The table below lists electron affinity, minimum direct gap and ionisation energy for 12 films with (010) faces, all calculated at the PBE+D3(BJ) level with GPAW 26.7.0. Before these calculations, all structures were relaxed with PBE.

```
crystal           crystal structure    film  electron affinity (eV)  minimum direct gap (eV)  ionisation energy (eV)
Cu2ICl(010)                  Pmc2_1   7.0 Å                   2.724                      1.7                   4.383
Sb4Te3Se3(010)                 C2/m   4.2 Å                   3.364                      1.6                   4.860
ZnSiN2(010)                  Pna2_1   9.5 Å                   3.628                      2.6                   6.046
BiSb3Te3Se3(010)                 Cm   8.3 Å                   3.746                      1.1                   4.679
NaBiS2(010)                    Fdd2   8.8 Å                   3.783                      1.2                   5.004
Ga3SbAsP(010)                    Cm   8.2 Å                   3.909                      1.2                   4.943
Ga6As5P(010)                     Cm  12.1 Å                   3.944                      1.0                   4.965
Al2O3(010)                     Pnnm   9.7 Å                   4.143                      3.2                   7.379
B2AsN(010)                     C2/m   5.3 Å                   4.792                      0.6                   5.088
Al2GaP3(010)                     Cc   5.8 Å                   5.129                      0.5                   5.588
SnSiO4(010)                    Cmmm  13.0 Å                   5.865                      1.3                   7.153
GeSnO4(010)                P2_12_12   7.7 Å                   6.026                      1.2                   7.171
```

Among these crystals, Al2O3(010) has the highest ionisation energy (7.379 eV) and Cu2ICl(010) the lowest (4.383 eV). With some exceptions, the crystals whose electron affinity is larger also show a higher ionisation energy. The trend does not hold for Ga6As5P(010) and ZnSiN2(010). Although Ga6As5P(010) has the larger electron affinity (3.944 eV against 3.628 eV), its ionisation energy is lower: 4.965 eV against 6.046 eV. The 3 crystals that contain oxygen have a mean ionisation energy of 7.234 eV, and the others one of 5.062 eV.